**Calculated elastic constant C44 and bulk modulus of crystals that contain gallium**

The table below lists the elastic constant C44 and bulk modulus of 8 crystals that contain gallium. All values were calculated with MACE-MPA-0 in MACE 0.3.16.

```
crystal,C44 (GPa),bulk modulus (GPa)
GaIn4Sb5 (R3m),15.6,42
SmGa2FeNi (I-4m2),20.6,74
Al2Ga2Sb3As (R3m),23.1,52
KGa9Co2 (P6/mmm),34.3,58
AlGaIn2O4 (P-6m2),35.4,131
Ga2Fe3Mo3 (R-3m),48.8,190
LuGa3O6 (R3),64.8,175
Sc2GaInO6 (P-6m2),79.8,162
```

At 190 GPa, Ga2Fe3Mo3 tops the table in bulk modulus, while GaIn4Sb5 sits at the bottom with 42 GPa. Looking down the table, you will see that a higher elastic constant C44 mostly comes with a higher bulk modulus, although not in every case. Compare Ga2Fe3Mo3 with Sc2GaInO6. The bulk modulus is 190 GPa for Ga2Fe3Mo3 and 162 GPa for Sc2GaInO6, so Ga2Fe3Mo3 has the higher bulk modulus. Even so, its elastic constant C44 is lower: 48.8 GPa against 79.8 GPa. Averaged over the 3 crystals that contain oxygen, the bulk modulus is 156 GPa, compared with 83 GPa for the rest. These results do not show that every listed crystal can be made. Several may exist only on paper.